# A survey of distance to the site's neighbours and change in volume per atom in point defects in crystals that contain nitrogen

The following table gathers calculated values of the distance to the site's neighbours and change in volume per atom for 11 point defects in crystals that contain nitrogen. All of them come from SevenNet-l3i5 calculations carried out in SevenNet.

| crystal | crystal structure | defect | mean distance to neighbours (Å) | change in volume (%) |
|---|---|---|---|---|
| AlBN2 | P3m1 | Ge-doped, cell of 36 atoms | 1.89 | 3.89 |
| La3InN | P4/mmm | 16.7% Bi, −1.2% biaxial strain in the (001) plane | 3.65 | 0.22 |
| TaNbN2 | P-6m2 | 6.25% F | 2.32 | 0.35 |
| ZrHfN2 | P-6m2 | 25% O, −1.2% biaxial strain in the (0001) plane | 2.31 | 0.30 |
| ScInN2 | P2/m | 8.33% Se | 2.57 | 6.30 |
| AlGa3P2N2 | Cmm2 | 8.33% Zn | 2.25 | -0.35 |
| Al3InN4 | Pm | 25% C | 2.04 | 1.97 |
| ZrN | Immm | 6.25% Hf, +3% biaxial strain in the (110) plane | 2.26 | -0.19 |
| Cu2NF | P-4m2 | 25% O | 2.05 | -3.30 |
| Hf2VN3 | P-3m1 | 8.33% Zr | 2.27 | 0.28 |
| HfNbCN | P-6m2 | O-doped, cell of 32 atoms | 2.32 | -0.56 |

The distance to the site's neighbours is largest for La3InN with 16.7% Bi (3.65 Å) and smallest for Ge-doped AlBN2 (1.89 Å). The change in volume per atom does not follow the distance to the site's neighbours in any recognisable way across this set. For the 3 crystals that contain indium, the distance to the site's neighbours averages 2.75 Å. The other crystals in the table average 2.21 Å.